What follows is a table of 10 point defects in crystals that contain oxygen with their maximum atomic spin moment and maximum gap near the Fermi level, each value calculated with B3PW91 in VASP 6.6.1. The geometries come from an earlier relaxation with r2SCAN, not from these calculations.

```
crystal,crystal structure,defect,max. spin moment of an atom (μB),max. gap near the Fermi level (eV)
LiNbO2,P6_3/mmc,"B-doped, cell of 32 atoms",0.27,0.283
LiO,P6_3/mmc,"Fe-doped, cell of 72 atoms",0.74,1.178
InCuO2,R-3m,"P-doped, cell of 28 atoms",0.14,1.268
HfWO5,Cc,"Ta-doped, cell of 28 atoms",0.64,2.113
LiNbO3,R3c,"Ga-doped, cell of 40 atoms",0.52,2.651
In2Si2O7,Fd-3m,"Ga-doped, cell of 44 atoms",0.14,2.967
La2O3,P-3m1,"Pb-doped, cell of 45 atoms",0.23,3.204
CaGe2O5,Pbam,"In-doped, cell of 32 atoms",0.28,3.378
ScVO4,I4_1/amd,"Hf-doped, cell of 48 atoms",0.17,3.583
CaTaAlO5,C2/c,"Cd-doped, cell of 32 atoms",0.30,3.866
```

The maximum atomic spin moment and the maximum gap near the Fermi level do not seem to be connected in any obvious way here. The 3 crystals that contain lithium have a mean maximum atomic spin moment of 0.51 μB, while the others average 0.27 μB.